The volume per atom and density of crystals with the fcc structure

We look at the volume per atom and density of 10 crystals with the fcc structure. The numbers are calculated, not measured. The method is PBE+D3(BJ), and the program is VASP 6.6.1.

```
crystal  volume per atom (Å³)  density (g/cm³)
Sr                       51.9             2.80
Be                        7.4             2.02
Cu                       11.3             9.30
Ta                       18.3            16.43
Rh                       13.6            12.53
Y                        31.0             4.76
Pd                       14.7            12.04
Si                       13.6             3.42
Sc                       23.4             3.19
Tl                       29.4            11.55
```

Sr has the largest volume per atom here, 51.9 Å³. Be has the smallest, 7.4 Å³. There is no clear tendency linking the density to the volume per atom here. Density is the mean atomic mass divided by the volume per atom. With mass in u and volume in Å³, multiply by 1.6605 to get g/cm³.